For 10 crystals that contain arsenic we computed the isotopically pure lattice thermal conductivity at 300 K, minimum optical phonon frequency and mean nearest-neighbour distance at the PBEsol level in the unnamed plane-wave code. The results are given in the following table.

<table>
<tr><th>crystal</th><th>structure</th><th>lattice thermal conductivity at 300 K, single isotopes (W/(m K))</th><th>min. optical phonon at Γ (cm⁻¹)</th><th>mean nearest-neighbour distance (Å)</th></tr>
<tr><td>Al5Sb4As</td><td>R3m</td><td>27.03</td><td>37</td><td>2.600</td></tr>
<tr><td>In2SbAs</td><td>P3m1</td><td>8.89</td><td>32</td><td>2.687</td></tr>
<tr><td>AlIn3As2P2</td><td>R3m</td><td>18.17</td><td>38</td><td>2.505</td></tr>
<tr><td>Ga3AlAs4</td><td>Amm2</td><td>29.23</td><td>57</td><td>2.451</td></tr>
<tr><td>Ga3AsP2</td><td>P-4m2</td><td>34.78</td><td>59</td><td>2.377</td></tr>
<tr><td>Ga4AsP3</td><td>P3m1</td><td>45.16</td><td>55</td><td>2.369</td></tr>
<tr><td>GaIn2As3</td><td>I-4m2</td><td>14.81</td><td>48</td><td>2.553</td></tr>
<tr><td>AlGa5As2P4</td><td>P3m1</td><td>23.98</td><td>41</td><td>2.348</td></tr>
<tr><td>Ga6SbAs3P2</td><td>P3m1</td><td>18.11</td><td>34</td><td>2.424</td></tr>
<tr><td>Ga3SbAs2</td><td>I-4m2</td><td>19.59</td><td>56</td><td>2.498</td></tr>
</table>

Broadly speaking, the crystals whose minimum optical phonon frequency is higher are also the ones whose isotopically pure lattice thermal conductivity at 300 K is higher. One exception is GaIn2As3 compared with Al5Sb4As: GaIn2As3 has the higher minimum optical phonon frequency of the two (48 cm⁻¹ against 37 cm⁻¹), yet its isotopically pure lattice thermal conductivity at 300 K is lower (14.81 W/(m K) against 27.03 W/(m K)). A further exception shows up for Ga3AlAs4 and Ga4AsP3. With 57 cm⁻¹ against 55 cm⁻¹, Ga3AlAs4 has the higher minimum optical phonon frequency of the two, while its isotopically pure lattice thermal conductivity at 300 K (29.23 W/(m K)) is lower than that of Ga4AsP3 (45.16 W/(m K)). Looking at the minimum optical phonon frequency, Ga3AsP2 comes out on top with 59 cm⁻¹, and In2SbAs comes last with 32 cm⁻¹. Calculations of this kind do not show whether all of these crystals can be made, and some of them exist only on paper.